In a series of UPET 0.3.1 calculations with PET-OMat-S, the density, mean nearest-neighbour distance and formation energy were determined for 14 crystals that contain iron, and the table summarizes the outcome. No calculation was needed for the mean atomic mass, which is obtained directly from the chemical formula.

\begin{tabular}{lrrrrr}
\hline
crystal & structure & mean atomic mass (u) & density (g/cm³) & mean nearest-neighbour distance (Å) & formation energy (eV/atom) \\
\hline
K2FeCuH6 & P4/mmm & 20.36 & 2.985 & 1.88 & 0.02 \\
LiFeS2 & P-3m1 & 31.73 & 3.718 & 2.36 & -0.73 \\
MnFe7 & Cmmm & 55.73 & 8.175 & 2.44 & 0.02 \\
Fe3RuN & C2 & 56.52 & 8.250 & 1.92 & 0.20 \\
Fe3Ni2 & Fmmm & 56.98 & 8.364 & 2.44 & 0.00 \\
FeCo3 & Pmmm & 58.16 & 8.720 & 2.48 & 0.02 \\
Al4FeOs & Pmc2\_1 & 59.00 & 7.172 & 2.54 & -0.37 \\
CrIn2FeCu4 & R-3m & 73.96 & 8.384 & 2.64 & 0.18 \\
DyFeNi4 & P-6m2 & 75.52 & 9.135 & 2.49 & -0.25 \\
Fe4Co2AgAu & Pmmm & 80.76 & 10.118 & 2.48 & 0.15 \\
AlFeNiIr & Pmmm & 83.44 & 10.846 & 2.58 & -0.38 \\
Fe5Pd4Pt & P4/mmm & 90.00 & 10.806 & 2.68 & -0.10 \\
Fe4Ni7Pt5 & Cmm2 & 100.60 & 13.118 & 2.56 & -0.17 \\
FeNiPt2 & Cmmm & 126.17 & 15.835 & 2.64 & -0.19 \\
\hline
\end{tabular}

The mean nearest-neighbour distance of Fe5Pd4Pt, 2.68 Å, is the largest in the set, whereas that of K2FeCuH6, 1.88 Å, is the smallest. Crystals with a larger mean nearest-neighbour distance tend to have a higher mean atomic mass as well, although the trend is not strict.

One pair that departs from this trend is Al4FeOs and Fe4Co2AgAu. Although the mean nearest-neighbour distance of Al4FeOs is larger (2.54 Å compared with 2.48 Å), its mean atomic mass of 59.00 u is lower than the 80.76 u found for Fe4Co2AgAu. Another exception is found when CrIn2FeCu4 is compared with Fe4Ni7Pt5. With 2.64 Å against 2.56 Å, CrIn2FeCu4 has the larger mean nearest-neighbour distance of the two, yet its mean atomic mass is lower, namely 73.96 u as opposed to 100.60 u for Fe4Ni7Pt5.